The values in the table were obtained from r2SCAN calculations in VASP and cover the maximum atomic spin moment, change in volume per atom and maximum gap near the Fermi level of 9 point defects in crystals that contain magnesium.

```
crystal     crystal structure                      defect  max. spin moment of an atom (μB)  change in volume (%)  max. gap near the Fermi level (eV)
MgSiN2                 Pna2_1                    12.5% Sb                               0.2                  4.07                                 2.3
Na2MgC2O6                 R-3  Pb-doped, cell of 44 atoms                               0.2                  3.82                                 2.7
MgSiO3                   Cmcm  Ga-doped, cell of 30 atoms                               0.1                  3.12                                 5.4
MgZnO2                   Pmmn                      25% Na                               0.2                  1.80                                 2.7
MgTiO3                    R-3                    12.5% Nb                               0.1                  1.15                                 3.9
MgZn2O3                  Imm2                      10% Mn                               4.4                  0.73                                 0.9
MgZn5O6                  C222  Cu-doped, cell of 24 atoms                               0.7                 -0.42                                 0.4
CaMgF4                 P4/mmm  Na-doped, cell of 24 atoms                               0.1                 -1.06                                 7.0
Mg2ZnCd3O6                 Cm  Ag-doped, cell of 24 atoms                               0.3                 -1.34                                 0.4
```

Among the crystals in the table, 4 contain zinc. Their mean maximum gap near the Fermi level came to 1.1 eV, while the remaining crystals averaged 4.3 eV. Crystals with a larger maximum atomic spin moment mostly had a smaller maximum gap near the Fermi level. Against this tendency, MgZn2O3 with 10% Mn had a larger maximum atomic spin moment than Ag-doped Mg2ZnCd3O6 (4.4 μB against 0.3 μB) but a maximum gap near the Fermi level that was larger (0.9 eV against 0.4 eV).